For 11 films with (10-10) faces, the table gives band gap, ionisation energy and electron affinity. The values come from HSE06 calculations that I run in VASP. For the structures, I rely on relaxations done with PBEsol before the present calculations.

```
crystal,crystal structure,film,band gap (eV),ionisation energy (eV),electron affinity (eV)
SiO2(10-10),P3_121,10.0 Å,5.6,9.1,3.44
MgO(10-10),wurtzite,8.6 Å,4.3,6.6,2.23
MgZnSe2(10-10),P6_3mc,3.5 Å,3.6,6.6,2.98
Sc2Al3GaN6(10-10),–,"9 Å, Sc at the surface",2.9,4.5,1.56
MgSn2Br6(10-10),P-31m,12.3 Å,2.9,6.5,3.63
SnC(10-10),wurtzite,"12.3 Å, H-capped",2.6,5.0,2.33
CdSe(10-10),wurtzite,7.5 Å,2.2,6.2,3.99
HgTe(10-10),wurtzite,12.0 Å,1.0,5.3,4.26
Ge3Sn(10-10),P-3m1,"10.8 Å, H-capped",1.0,4.7,3.69
Na3Bi(10-10),P6_3/mmc,4.7 Å,0.6,3.0,2.41
Sn3Se2S(10-10),P-3m1,10.8 Å,0.5,4.6,4.11
```

Of all the crystals here, SiO2(10-10) comes out with the highest ionisation energy (9.1 eV), while Na3Bi(10-10) has the lowest (3.0 eV). Crystals with a higher ionisation energy mostly have a larger band gap as well, though not without exception. Compare HgTe(10-10) with Sc2Al3GaN6(10-10). The ionisation energy is 5.3 eV for HgTe(10-10) and 4.5 eV for Sc2Al3GaN6(10-10). The band gap is 1.0 eV and 2.9 eV. So HgTe(10-10) has the higher ionisation energy and yet the smaller band gap.